Worked example: lattice parameter a and formation energy of crystals of the WC type

Below you will find 17 crystals of the WC type, together with their lattice parameter a and formation energy. These numbers were calculated using SevenNet 0.13.0 and SevenNet-l3i5. Only the mean atomic mass column was not calculated in this way: it is taken from the formula.

```
crystal   a (Å)  formation energy (eV/atom)  mean atomic mass (u)
WN       2.8725                     −0.1244                    99
MoC      2.9247                     −0.1854                    54
ZrHf     3.2233                      0.0049                   135
HfSe     3.5199                     −1.1631                   129
RuMo     2.7810                      0.0430                    99
IrRu     2.7463                     −0.0304                   147
NiCu     2.5002                      0.0198                    61
LiIr     2.6714                     −0.2566                   100
LuY      3.5960                      0.0072                   132
TaN      2.9539                     −1.1820                    97
CuRu     2.6626                      0.2994                    82
ScN      3.1000                     −1.4715                    29
SnC      3.3602                      1.5390                    65
ZrTe     3.8035                     −0.8576                   109
PtMo     2.8234                     −0.1780                   146
BP       3.1413                      1.0226                    21
MnCo     2.4219                     −0.0664                    57
```

For these crystals, the mean atomic mass and the lattice parameter a do not appear to be related in any clear way. The lattice parameter a ranges from 2.4219 Å for MnCo up to 3.8035 Å for ZrTe.